Results on band gaps for crystals of space group P3m1 that contain sulfur

The table below lists the band gaps of 7 crystals of space group P3m1 that contain sulfur, as calculated with r2SCAN in GPAW. The geometries were not relaxed in the present calculations. They had been relaxed earlier with PBE. The column for mean atomic mass requires no calculation, since it is determined by the formula.

```
crystal     band gap (eV)  mean atomic mass (u)
MgCdS2                2.4                  50.2
Zn3Se2S               1.8                  64.4
CdZnS2                1.8                  60.5
MgHgS2                1.2                  72.3
Zn3Cd5SeS7            1.1                  66.3
Mg2ZnTe2S             1.0                  66.9
AuSn2SbS5             0.0                  79.6
```

The table shows a tendency for the mean atomic mass to decrease as the band gap increases, though not without exceptions. This does not hold for MgHgS2 and Zn3Cd5SeS7. The band gap is 1.2 eV for MgHgS2 and 1.1 eV for Zn3Cd5SeS7, while the mean atomic mass is 72.3 u and 66.3 u, so the mean atomic mass of MgHgS2 is higher.